This table contains calculated change in volume per atom, density of states near the Fermi level and distance to the site's neighbours for 11 sodium-doped crystals. Method: PBEsol. Program: unnamed code.

| crystal | crystal structure | defect | change in volume (%) | DOS within 0.4 eV of the Fermi level (states/eV per atom) | mean distance to neighbours (Å) |
|---|---|---|---|---|---|
| CaPbH4 | Pmn2_1 | Na-doped, cell of 24 atoms | −2.1 | 0.075 | 2.540 |
| BaRuO3 | cubic perovskite | Na-doped, cell of 35 atoms | −1.6 | 0.657 | 2.809 |
| HfMoCN | P3m1 | Na-doped, cell of 36 atoms | −0.3 | 0.329 | 2.381 |
| CaPd5 | P6/mmm | Na-doped, +1.6% biaxial strain in the (0001) plane, cell of 36 atoms | −0.1 | 0.847 | 3.325 |
| Zr2Hf3Sn | Pmm2 | Na-doped, cell of 24 atoms | 0.0 | 0.948 | 3.143 |
| W | bcc | Na-doped, cell of 32 atoms | 0.2 | 0.444 | 2.770 |
| MoN | P6_3mc | Na-doped, cell of 32 atoms | 0.2 | 0.430 | 2.209 |
| CaRuO3 | P6_322 | Na-doped, cell of 30 atoms | 0.4 | 0.559 | 2.403 |
| MoP | WC type | Na-doped, cell of 36 atoms | 1.3 | 0.389 | 2.526 |
| Sc2C | CdI2 type | Na-doped, cell of 27 atoms | 1.4 | 0.772 | 2.550 |
| ZrV2 | I4_1/amd | Na-doped, +2.4% biaxial strain in the (001) plane, cell of 24 atoms | 2.2 | 1.528 | 3.197 |

The density of states near the Fermi level is highest for Na-doped ZrV2 (1.528 states/eV per atom) and lowest for Na-doped CaPbH4 (0.075 states/eV per atom). A higher density of states near the Fermi level mostly goes with a larger distance to the site's neighbours in this set. The tendency does not hold in every case. Compare Na-doped MoN and Na-doped CaPbH4: the former has the higher density of states near the Fermi level (0.430 states/eV per atom against 0.075 states/eV per atom), but its distance to the site's neighbours is smaller (2.209 Å against 2.540 Å). Mean density of states near the Fermi level: 0.383 states/eV per atom for the 3 crystals that contain molybdenum, 0.729 states/eV per atom for the rest.